### Calculated density, Debye temperature and elastic constant C44: crystals that contain sulfur

Here you find 11 crystals that contain sulfur. For each of them, the density, Debye temperature and elastic constant C44 were calculated with MACE-MPA-0 in MACE, and the table shows the results.

```
crystal	structure	density (g/cm³)	elastic Debye temperature (K)	C44 (GPa)
NiS	NiAs type	5.59	319.69	20
TiCdSO2	P4/mmm	5.02	454.48	26
SnSbPS6	R3	3.85	253.48	16
ZrWS4	I-4	4.19	108.12	3
Mg2SeS	P-4m2	2.63	301.79	27
Hf2Si2SeS	P4mm	8.37	417.96	101
YTlSeS	R3m	5.92	207.55	19
Be3HgSeS3	P3m1	4.64	354.56	32
Al2CS	P3m1	2.60	613.62	34
BaTiS3	cubic perovskite	4.17	333.06	32
Al2TeS	P4/mmm	4.07	302.02	16
```

On the whole, the elastic constant C44 rises with the Debye temperature: where the Debye temperature is higher, the elastic constant C44 is mostly higher too. One exception is TiCdSO2, whose Debye temperature of 454.48 K is higher than the 333.06 K of BaTiS3, whilst its elastic constant C44, 26 GPa, is lower than 32 GPa. With 613.62 K, the Debye temperature of Al2CS is the highest in this table. The Debye temperature of ZrWS4, 108.12 K, is the lowest.